## Computed work function, surface energy and band gap for films that contain gallium

For 19 films that contain gallium, the table gives the work function, surface energy and band gap obtained from r2SCAN calculations in the unnamed code.

\begin{tabular}{lrrrrr}
\hline
crystal & crystal structure & film & work function (eV) & surface energy (J/m²) & band gap (eV) \\
\hline
Ga3Pt2(0001) & P-3m1 & 5.3 Å & 4.686 & 1.1 & 0.0 \\
GaNi7P2(100) & I4/mmm & 3.6 Å & 4.753 & 1.9 & 0.0 \\
GaNiPdAs(010) & Pmn2\_1 & 5.6 Å & 5.057 & 1.2 & 0.0 \\
La2GaIn(110) & P4/mmm & 5.4 Å & 2.833 & 0.8 & 0.0 \\
TiGa3(111) & Cu3Au type & 6.8 Å & 4.505 & 0.7 & 0.0 \\
GaNi2As(010) & Pmn2\_1 & 10.9 Å & 4.361 & 1.9 & 0.0 \\
Li2GaAu(110) & F-43m & 4.4 Å & 3.158 & 0.7 & 0.0 \\
GaInSb2(010) & Cm & 11.4 Å & 4.471 & 0.3 & 0.0 \\
HfGaNi(10-10) & P-62m & 11.8 Å & 4.053 & 2.4 & 0.0 \\
Ti2GaPt2Sb(110) & I-42d & 4.3 Å & 4.199 & 1.7 & 0.0 \\
Ti2GaC(10-10) & P6\_3/mmc & 13.2 Å & 3.817 & 2.8 & 0.0 \\
GaIn4Bi3As2(100) & I-4m2 & 6.9 Å & 4.273 & 0.4 & 0.0 \\
Ti3Ga(0001) & P6\_3/mmc & 16.1 Å & 4.128 & 2.1 & 0.0 \\
Sc4GaPt3(11-20) & R-3m & 4.6 Å & 3.612 & 1.2 & 0.0 \\
GaInN2(11-20) & R-3m & 7.8 Å & 4.551 & 1.8 & 0.0 \\
Ga3Sb2N(100) & I-4m2 & 7.8 Å & 4.367 & 0.2 & 0.0 \\
Ga2AgAsSe2(100) & I-4m2 & 10.0 Å & 4.536 & 0.5 & 0.0 \\
Li2Ga4PtRh(10-10) & R-3m & 3.8 Å & 3.826 & 1.0 & 0.0 \\
Lu2AlGaB8(010) & Amm2 & 13.8 Å & 4.238 & 2.9 & 0.0 \\
\hline
\end{tabular}

In this table, the surface energy and the work function show no clear relation. Of all entries, Lu2AlGaB8(010) shows the highest surface energy and Ga3Sb2N(100) the lowest, with 2.9 J/m² and 0.2 J/m² respectively.